Below are elastic constant C13 and Fermi velocity of 9 crystals of space group I4/mmm. None of the values is measured. They were computed in GPAW with PBE. The mean atomic mass column needs no calculation. The formula alone fixes it.

| crystal | mean atomic mass (u) | C13 (GPa) | mean Fermi velocity (×10⁵ m/s) |
|---|---|---|---|
| Na | 22.99 | 7 | 10.677 |
| VAl3 | 32.97 | 47 | 2.121 |
| Ca | 40.08 | 15 | 3.248 |
| SrSi2 | 47.93 | -4 | 5.135 |
| Ga | 69.72 | 53 | 15.758 |
| SrGe2 | 77.63 | 0 | 4.837 |
| Nb2Mo | 93.92 | 134 | 5.433 |
| WMo2 | 125.25 | 172 | 6.910 |
| NbW2 | 153.53 | 167 | 7.906 |

For elastic constant C13, WMo2 leads with 172 GPa. SrSi2 comes last with -4 GPa. The trend is positive. A higher elastic constant C13 usually comes with a higher mean atomic mass. Not every pair fits. For VAl3, the elastic constant C13 is 47 GPa, higher than the 0 GPa of SrGe2. Its mean atomic mass of 32.97 u is lower than the 77.63 u of SrGe2.